# Crystals of three elements: effective electron mass and maximum zone-centre phonon frequency without LO shift

SIESTA 5.4.2 calculations with vdW-DF-cx supplied the effective electron mass and maximum zone-centre phonon frequency without LO shift of the 7 crystals of three elements tabulated below.

| crystal | electron mass (mₑ) | max. phonon at Γ, no LO shift (cm⁻¹) |
|---|---|---|
| ScPdP (half-Heusler) | 0.82 | 265 |
| Cs5Br2Cl3 (Cmmm) | 0.34 | 146 |
| CaZnTe2 (R-3m) | 0.24 | 203 |
| Ag3SBr (R3) | 0.20 | 282 |
| ScInN2 (R3m) | 0.20 | 583 |
| Mg2PI (R3m) | 0.19 | 396 |
| MgSnN2 (I-42d) | 0.13 | 617 |

The maximum zone-centre phonon frequency without LO shift and the effective electron mass mostly move in opposite directions in this table. Against the trend, ScPdP combines a higher maximum zone-centre phonon frequency without LO shift than Cs5Br2Cl3 (265 cm⁻¹ versus 146 cm⁻¹) with a larger effective electron mass (0.82 mₑ versus 0.34 mₑ). Of the crystals listed, MgSnN2 has the highest maximum zone-centre phonon frequency without LO shift, 617 cm⁻¹, and Cs5Br2Cl3 the lowest, 146 cm⁻¹.